Films with (100) faces that contain silicon: computed work function and density of states near the Fermi level

This table holds 11 films with (100) faces that contain silicon. Its columns give the work function and density of states near the Fermi level. All values came from PBEsol calculations in VASP.

```
crystal          crystal structure                     film  work function (eV)  DOS within 0.2 eV of the Fermi level (states/eV per atom)
HfTiSi3Ge(100)                  C2                    8.6 Å                4.11                                                       0.46
Zr5Ga9Si6(100)                   –  10 Å, Si at the surface                4.26                                                       0.32
TiNbNi2Si4(100)                  –   8 Å, Nb at the surface                4.44                                                       0.52
Pd2SiGe(100)                  P2_1                    9.9 Å                4.59                                                       0.34
TiNbSi4(100)                  Amm2                    5.3 Å                4.60                                                       0.66
HfSi2(100)                    Cmcm                    7.3 Å                4.64                                                       0.65
TiIrSi2(100)                     –   8 Å, Ir at the surface                4.76                                                       0.57
NiIrRuSi6(100)                Imm2                    3.9 Å                4.77                                                       0.42
CoAuSi2(100)                Pmn2_1                    3.5 Å                4.81                                                       0.50
Co2NiSi6(100)                 Immm                    5.6 Å                4.95                                                       0.49
CoNiSi4(100)                  Pmmn                    5.6 Å                4.97                                                       0.49
```

The work function ranged from 4.11 eV for HfTiSi3Ge(100) to 4.97 eV for CoNiSi4(100). Work function and density of states near the Fermi level showed no clear relation in this table. Pd2SiGe(100) and TiNbSi4(100) had nearly the same work function, 4.59 eV and 4.60 eV. Their density of states near the Fermi level differed clearly: 0.34 states/eV per atom against 0.66 states/eV per atom.